The table lists the density, formation energy and volume per atom of 18 crystals that contain cadmium, calculated with MACE-MPA-0 in MACE 0.3.16.

| crystal | structure | density (g/cm³) | formation energy (eV/atom) | volume per atom (Å³) |
|---|---|---|---|---|
| Cd3Hg2Te5 | R3m | 6.2 | −0.371 | 36.9 |
| MnCd3Te4 | Pmm2 | 5.2 | −0.409 | 35.8 |
| MgZnCd2Se4 | Pm | 4.7 | −0.799 | 27.8 |
| Cd4HgS5 | R3m | 5.1 | −0.544 | 26.5 |
| CdBiS2Br | C2/m | 5.9 | −0.628 | 26.3 |
| Zn3CdTe2S2 | P-4m2 | 5.0 | −0.568 | 26.2 |
| Cd2PI | R-3m | 6.1 | −0.222 | 26.2 |
| Mg3Zn4CdSe8 | Pm | 4.3 | −0.898 | 25.8 |
| La2CdRh2 | P4/mbm | 8.4 | −0.676 | 23.6 |
| CdSn5O6 | Cm | 5.9 | −1.355 | 18.9 |
| Be4CdTeS4 | R3m | 3.7 | −0.701 | 18.3 |
| MgCd7O8 | Pm | 6.0 | −1.326 | 16.4 |
| CaCd5O6 | P-62m | 6.0 | −1.468 | 16.2 |
| CdSiN2 | R-3m | 4.3 | 0.413 | 16.1 |
| CdSiN2 | P-6m2 | 5.1 | 0.604 | 13.7 |
| MgZn3CdO5 | Cm | 5.2 | −1.710 | 13.2 |
| Ca2Mg2CdO5 | Immm | 4.4 | −2.544 | 12.2 |
| Mg2CdO3 | Immm | 5.2 | −2.200 | 11.1 |

The values show no systematic dependence of the density on the volume per atom. The density of a crystal equals its mean atomic mass divided by its volume per atom. With the mass in u and the volume in Å³, multiplication by 1.6605 gives the density in g/cm³.